Shear modulus, Debye temperature, bulk modulus and mean nearest-neighbour distance for a set of crystals of space group P-43m

Using VASP 6.6.1 with r2SCAN, we obtained the shear modulus, Debye temperature, bulk modulus and mean nearest-neighbour distance of 8 crystals of space group P-43m, listed below.

| crystal | shear modulus (GPa) | elastic Debye temperature (K) | bulk modulus (GPa) | mean nearest-neighbour distance (Å) |
|---|---|---|---|---|
| Mg3CdTe4 | 13.8 | 186.0 | 38.4 | 2.8024 |
| Mg4Te3Se | 14.7 | 211.7 | 40.6 | 2.6795 |
| Mg4TeSe3 | 16.8 | 244.0 | 46.7 | 2.6110 |
| AlIn3P4 | 38.0 | 343.1 | 73.6 | 2.4506 |
| Si7Sn | 60.2 | 527.4 | 87.1 | 2.3986 |
| Mn3BeSe4 | 23.1 | 269.3 | 61.2 | 2.3833 |
| MnBe3Se4 | 38.0 | 368.1 | 72.6 | 2.2983 |
| BeCu3S4 | 33.2 | 372.6 | 92.0 | 2.1473 |

As a general tendency, the bulk modulus is lower in crystals whose mean nearest-neighbour distance is larger. The trend does not hold for AlIn3P4 and Mn3BeSe4. Although AlIn3P4 has the larger mean nearest-neighbour distance (2.4506 Å versus 2.3833 Å), its bulk modulus of 73.6 GPa is higher than the 61.2 GPa of Mn3BeSe4. Another counterexample comes from Si7Sn and MnBe3Se4. Although Si7Sn shows the larger mean nearest-neighbour distance of the two, at 2.3986 Å against 2.2983 Å, its bulk modulus is higher, with 87.1 GPa for Si7Sn and 72.6 GPa for MnBe3Se4. For Si7Sn and Mn3BeSe4, the mean nearest-neighbour distance is almost the same (2.3986 Å and 2.3833 Å), while the bulk modulus differs markedly (87.1 GPa and 61.2 GPa).